Mean nearest-neighbour distance, density and net spin moment per atom of crystals of space group Amm2 from calculation

Calculated mean nearest-neighbour distance, density and net spin moment per atom of 16 crystals of space group Amm2 are collected in the table. All values were obtained with PBEsol in GPAW. These calculations do not establish that every listed crystal can be made. Some are known only on paper.

```
crystal,mean nearest-neighbour distance (Å),density (g/cm³),net moment per atom (μB)
Cu2SeSO8,1.64,4.41,0.167
VMnC2,1.80,6.80,0.127
NbMnC2,1.86,7.79,0.217
FeCoB2,1.96,7.35,0.160
CrFe2B3,1.96,6.77,0.581
Mn3W3B4,2.09,12.63,0.466
Mn2Cu4PtSnS8,2.25,5.24,0.400
Co3Pd2RuSi3,2.31,8.71,0.244
Co3Pd2PtSi3,2.33,9.98,0.178
FeWSi2,2.39,9.44,0.222
Al2Co3Ni,2.43,7.10,0.638
MnNi,2.46,8.79,0.000
Co5IrW2,2.50,15.01,0.182
Fe4Ge7Sn,2.50,8.20,0.379
Zr2VRu3Si3,2.51,7.71,0.133
MnZn3Te3Se,2.54,5.52,0.625
```

No systematic trend connects the mean nearest-neighbour distance with the net spin moment per atom in the table. Zr2VRu3Si3 and MnZn3Te3Se have nearly the same mean nearest-neighbour distance (2.51 Å and 2.54 Å) but clearly different values of the net spin moment per atom (0.133 μB and 0.625 μB). The largest net spin moment per atom in the set belongs to Al2Co3Ni, at 0.638 μB, while MnNi has the smallest net spin moment per atom, at 0.000 μB.